**Calculated volume per atom and band gap of crystals that contain indium**

For 9 crystals that contain indium, the volume per atom and band gap were calculated with r2SCAN. The calculations were performed with GPAW, and the results are collected in the table. Unlike the other columns, the mean atomic mass is not obtained from the calculations but from the formula of each crystal.

```
crystal,mean atomic mass (u),volume per atom (Å³),band gap (eV)
In2TeO2 (I4/mmm),77.85,17.645,0.00
In2SbN (P3m1),91.35,23.903,0.00
AlIn7As8 (Pmm2),89.38,27.594,0.35
In3TlS4 (I-42m),84.63,25.688,0.42
ScInN2 (Amm2),46.95,12.029,1.17
InCl (CsCl type),75.13,27.328,1.42
Zn4AlInO7 (P6_3/mmc),39.64,11.485,1.78
AlInS3 (R3c),47.60,19.559,2.17
InF3 (P-3m1),42.95,12.787,4.17
```

Where the band gap is larger, the mean atomic mass is mostly lower. Counter to this tendency, the mean atomic mass of AlIn7As8 (89.38 u) is higher than that of In2TeO2 (77.85 u), even though the band gap of AlIn7As8 is larger (0.35 eV vs 0.00 eV).